### Computed volume per atom, transverse speed of sound and Poisson's ratio of crystals of three elements

The table lists 7 crystals of three elements with their volume per atom, transverse speed of sound and Poisson's ratio, calculated with rev-vdW-DF2 in Quantum ESPRESSO 7.5.

```
crystal          structure  volume per atom (Å³)  transverse speed of sound (km/s)  Poisson's ratio
Sb2TeSe2              C2/m                29.143                               1.9            0.239
HgGeSe                P3m1                25.821                               0.9            0.352
Ge2TeS                 R3m                23.762                               2.2            0.240
KCdF3     cubic perovskite                17.279                               2.3            0.338
KZnF3     cubic perovskite                13.570                               3.0            0.298
AlBN2                   Pm                 9.574                               5.2            0.261
AlBN2                   Cm                 9.096                               5.6            0.307
```

Knowing the volume per atom of a crystal in this table says little about its Poisson's ratio. The highest Poisson's ratio belongs to HgGeSe, at 0.352. The lowest belongs to Sb2TeSe2, at 0.239.